For 10 crystals of three elements, the band gap, volume per atom and density below were calculated with OFR2 in VASP. The formula alone fixes the mean atomic mass, so it is not a result of the calculations.

| crystal | structure | band gap (eV) | mean atomic mass (u) | volume per atom (Å³) | density (g/cm³) |
|---|---|---|---|---|---|
| ZrHfPb4 | P-1 | 0.00 | 183.09 | 24.57 | 12.376 |
| Hf2TiN | Cmmm | 0.00 | 104.71 | 16.12 | 10.790 |
| MnCo2Pb | Heusler | 0.00 | 95.00 | 13.61 | 11.594 |
| Mg2TeSe | P-4m2 | 2.26 | 63.80 | 29.12 | 3.639 |
| GaInP2 | P3m1 | 0.78 | 61.62 | 22.66 | 4.516 |
| NbCoSi | half-Heusler | 0.96 | 59.97 | 14.47 | 6.882 |
| Zn5CdO6 | R32 | 0.54 | 44.61 | 12.03 | 6.160 |
| KNbO3 | Amm2 | 2.05 | 36.00 | 12.88 | 4.642 |
| SnSiO4 | P4_122 | 2.71 | 35.13 | 22.10 | 2.639 |
| Ti5C2N3 | P-6m2 | 0.00 | 30.54 | 10.07 | 5.037 |

Crystals with a larger band gap mostly have a lower density. NbCoSi and Ti5C2N3 go against it. Although the band gap of NbCoSi (0.96 eV) is larger than that of Ti5C2N3 (0.00 eV), its density (6.882 g/cm³) is higher than the 5.037 g/cm³ of Ti5C2N3. For the 3 crystals that contain oxygen, the mean band gap is 1.77 eV. For the rest it is 0.57 eV.